Calculated defect formation energy, outward shift of the neighbours and maximum gap near the Fermi level for point defects in crystals that contain indium

This brief collects calculated values of defect formation energy, outward shift of the neighbours and maximum gap near the Fermi level for 10 point defects in crystals that contain indium. All calculations were done with PBEsol in VASP 6.6.1.

```
crystal	crystal structure	defect	defect formation energy (eV)	mean outward shift of neighbours (Å)	max. gap near the Fermi level (eV)
AlGa2InO6	R3	In-on-Al antisite, cell of 40 atoms	4.2	0.2	2.524
Al2GaInN4	Pm	Al-on-In antisite, cell of 32 atoms	-3.2	-0.2	2.127
ScInN2	R-3m	In vacancy, cell of 27 atoms	4.7	0.1	1.998
AlGa2InP4	P-4m2	Al-on-In antisite, cell of 32 atoms	-0.8	-0.1	1.379
AlGaIn2N4	I-4	Al-on-In antisite (site 2 of 2), cell of 32 atoms	-2.5	-0.2	1.050
AlInBN3	Cm	B-on-Al antisite (site 2 of 2), cell of 36 atoms	1.2	-0.1	0.759
YAl2InN4	P-42m	Y vacancy, cell of 31 atoms	8.3	0.1	0.658
AlInCu2O4	P-3m1	Al-on-Cu antisite, cell of 32 atoms	-0.8	-0.1	0.376
AlGa2InAs4	Pm	In-on-Ga antisite (site 1 of 2), cell of 32 atoms	0.3	0.1	0.240
GaInCu2O4	P-3m1	Ga-on-Cu antisite, cell of 32 atoms	-0.1	0.0	0.220
```

- As a rule, the defect formation energy is higher where the outward shift of the neighbours is larger, though the trend is not strict.
- One exception is the In-on-Al antisite in AlGa2InO6. Its outward shift of the neighbours of 0.2 Å is larger than the 0.1 Å of the Y vacancy in YAl2InN4, but its defect formation energy, 4.2 eV, is lower than that of the Y vacancy in YAl2InN4, 8.3 eV.
- At 8.3 eV, the defect formation energy of the Y vacancy in YAl2InN4 is the highest in the set. At the other end is the Al-on-In antisite in Al2GaInN4, with −3.2 eV.

The energies refer to neutral defects, formed by exchanging atoms with the pure elements.